For each of 10 crystals of space group Pmmm that contain lead, the file records the formation energy and lattice parameter a as calculated with PBEsol using CP2K 2026.2.

| crystal | formation energy (eV/atom) | a (Å) |
|---|---|---|
| Pb4SeS3 | −0.604 | 4.27 |
| Pd3PbS4 | −0.303 | 3.47 |
| Si2SnPbO8 | −1.770 | 3.05 |
| Pb4Te2SeS | −0.480 | 4.48 |
| Pb4Te3Se | −0.493 | 4.56 |
| La2In3Sn2Pb | −0.555 | 4.80 |
| Ni3PbS4 | −0.327 | 3.30 |
| Pb6Te3SeS2 | −0.406 | 4.44 |
| Pt3PbS4 | −0.322 | 3.46 |
| Pb4TeSeS2 | −0.524 | 4.38 |

Of the crystals listed, Si2SnPbO8 has the smallest lattice parameter a (3.05 Å) and La2In3Sn2Pb the largest (4.80 Å). The lattice parameter a of a crystal here gives little indication of its formation energy. The entries Ni3PbS4 3.30 Å, Pd3PbS4 3.47 Å, Pt3PbS4 3.46 Å differ in a single element, taken from successive rows of one group. The lattice parameter a does not change in one direction throughout. The mean lattice parameter a is 4.43 Å for the 5 crystals that contain selenium and 3.62 Å for those that do not.